**Calculated values of elastic constant C11, bulk modulus and Debye temperature for crystals that contain gallium**

This table collects calculated values of elastic constant C11, bulk modulus and Debye temperature for 14 crystals that contain gallium. The calculations used SevenNet-l3i5 as implemented in SevenNet 0.13.0. The mean atomic mass is not a result of the calculations. It follows directly from the formula.

| crystal | C11 (GPa) | bulk modulus (GPa) | elastic Debye temperature (K) | mean atomic mass (u) |
|---|---|---|---|---|
| ScGaO3 (P6_3cm) | 254.53 | 176.0 | 596 | 32.5 |
| ScTiGa2O6 (R3) | 292.02 | 170.5 | 522 | 32.8 |
| ScGaCu2O4 (P-3m1) | 191.42 | 145.3 | 438 | 38.2 |
| Al2Ga5BiO12 (R3) | 306.76 | 166.8 | 506 | 40.2 |
| GaCuO2 (P3m1) | 140.08 | 114.2 | 289 | 41.3 |
| ZnGa4CdO8 (F-43m) | 207.41 | 163.5 | 456 | 41.8 |
| ScGaInN3 (P3m1) | 282.11 | 184.8 | 411 | 45.3 |
| Sc2GaInS6 (R3) | 109.65 | 71.2 | 304 | 46.7 |
| GaP (zinc blende) | 107.96 | 72.6 | 373 | 50.3 |
| GaInP2 (P3m1) | 104.81 | 59.6 | 326 | 61.6 |
| Al3GaSe6 (R-3) | 106.31 | 51.5 | 257 | 62.4 |
| ZnGaCu2 (P4/mmm) | 143.54 | 111.0 | 189 | 65.5 |
| Sc6GaTe2 (P-62m) | 101.16 | 72.4 | 264 | 66.1 |
| Ga2Ru (P4/mmm) | 228.72 | 132.4 | 311 | 80.2 |

The bulk modulus ranges from 51.5 GPa for Al3GaSe6 to 184.8 GPa for ScGaInN3. As a rule, a higher elastic constant C11 goes with a higher bulk modulus, though the rule need not hold for every pair. Al2Ga5BiO12 and ScGaO3 form an exception. The elastic constant C11 of Al2Ga5BiO12 (306.76 GPa) is higher than that of ScGaO3 (254.53 GPa). Even so, the bulk modulus of Al2Ga5BiO12 (166.8 GPa) is lower than that of ScGaO3 (176.0 GPa). The comparison of Al3GaSe6 and Sc6GaTe2 likewise runs against the tendency. Al3GaSe6 has an elastic constant C11 of 106.31 GPa, which is higher than the 101.16 GPa of Sc6GaTe2. Its bulk modulus of 51.5 GPa is nevertheless lower than the 72.4 GPa of Sc6GaTe2. Of the crystals in the table, 6 contain oxygen. Their bulk modulus averages 156.1 GPa, against 94.4 GPa for the others.